## Computed minimum direct gap and mean nearest-neighbour distance of crystals that contain oxygen

For 12 crystals that contain oxygen we calculated the minimum direct gap and mean nearest-neighbour distance with PBE+SOC in the unnamed plane-wave code, and the results are gathered in the table below. The mean atomic mass is included for reference and is fixed by the formula, not by any calculation.

| crystal | structure | minimum direct gap (eV) | mean nearest-neighbour distance (Å) | mean atomic mass (u) |
|---|---|---|---|---|
| SnO2 | P4_2/mnm | 0.7 | 2.09 | 50.2 |
| KTi2BiO6 | Fm-3m | 1.1 | 2.13 | 44.0 |
| LiNbO2 | P6_3/mmc | 1.6 | 2.14 | 33.0 |
| TiSn3O8 | I-42m | 1.9 | 1.97 | 44.3 |
| ZrHf2TiO8 | C222 | 3.0 | 2.02 | 52.0 |
| LaAgO2 | R-3m | 3.1 | 2.15 | 69.7 |
| Zr3TiO8 | I-42m | 3.5 | 1.99 | 37.5 |
| Hf3TiO8 | I-42m | 3.5 | 1.98 | 59.3 |
| LuYAl2O6 | I-42m | 3.8 | 1.97 | 41.4 |
| AlGaO3 | R32 | 3.9 | 1.91 | 28.9 |
| Si2GeO6 | C2 | 4.7 | 1.64 | 25.0 |
| HfSi2O6 | C2 | 5.3 | 1.67 | 36.7 |

The minimum direct gap and the mean nearest-neighbour distance broadly move in opposite directions here, with a larger minimum direct gap typically paired with a smaller mean nearest-neighbour distance. One exception to this is LaAgO2, which has a larger minimum direct gap than SnO2 (3.1 eV against 0.7 eV), yet its mean nearest-neighbour distance of 2.15 Å is larger than the 2.09 Å of SnO2. A further exception is found in Zr3TiO8 and TiSn3O8, where Zr3TiO8 has the larger minimum direct gap of the two (3.5 eV versus 1.9 eV) while its mean nearest-neighbour distance (1.99 Å) is larger than that of TiSn3O8 (1.97 Å).